### Density of states near the Fermi level and work function of selected films that contain niobium

For 6 films that contain niobium I calculated density of states near the Fermi level and work function with LDA. The runs were done in GPAW 26.7.0 with local orbitals, and the results are in the table. The structures had been relaxed with PBEsol beforehand.

```
crystal        crystal structure                    film  DOS within 0.2 eV of the Fermi level (states/eV per atom)  work function (eV)
NbMoSi4(0001)                  –  9 Å, Mo at the surface                                                      0.627               4.638
NbSi2(0001)                    –  9 Å, Nb at the surface                                                      0.767               4.254
NbS2(100)                 rutile                  12.0 Å                                                      0.721               5.717
TaNbSi4(0001)                  –  9 Å, Ta at the surface                                                      0.768               4.412
TiNbSi4(0001)                  –  9 Å, Ti at the surface                                                      0.768               4.117
TiNbSi2(010)                   –  8 Å, Nb at the surface                                                      0.806               4.124
```

In most cases, the crystal with the higher density of states near the Fermi level has the smaller work function. NbS2(100) goes against this: its density of states near the Fermi level is higher than that of NbMoSi4(0001) (0.721 states/eV per atom against 0.627 states/eV per atom), yet its work function is larger (5.717 eV against 4.638 eV).